For 10 crystals of space group P3m1, the minimum direct gap, bulk modulus and minimum optical phonon frequency were calculated with PBE, using VASP, and the results are collected in the table.

| crystal | minimum direct gap (eV) | bulk modulus (GPa) | min. optical phonon at Γ (cm⁻¹) |
|---|---|---|---|
| Mg2Cd2TeS3 | 0.35 | 47 | 26.57 |
| MgZn3Te2S2 | 0.50 | 50 | 33.49 |
| Mg3Te2Se | 1.83 | 37 | 35.44 |
| Zn2Cd2SeS3 | 1.08 | 57 | 35.60 |
| AlCuNCl | 1.97 | 108 | 56.33 |
| Ga3As2P | 0.51 | 65 | 58.63 |
| ScAlIn2N4 | 0.91 | 139 | 71.34 |
| Mg2PCl | 1.78 | 49 | 75.01 |
| YScInN3 | 2.04 | 170 | 99.17 |
| SiC2 | 2.89 | 239 | 227.17 |

In most pairs of crystals, the one with the higher minimum optical phonon frequency also has the higher bulk modulus. Mg2PCl and AlCuNCl go against this tendency: Mg2PCl has the higher minimum optical phonon frequency (75.01 cm⁻¹ against 56.33 cm⁻¹), yet its bulk modulus is lower, 49 GPa against 108 GPa. No crystal here exceeds SiC2 in minimum optical phonon frequency, which reaches 227.17 cm⁻¹, and none falls below Mg2Cd2TeS3, which comes to 26.57 cm⁻¹. A mean minimum optical phonon frequency of 31.83 cm⁻¹ is found for the 3 crystals that contain tellurium, compared with 89.04 cm⁻¹ for all others.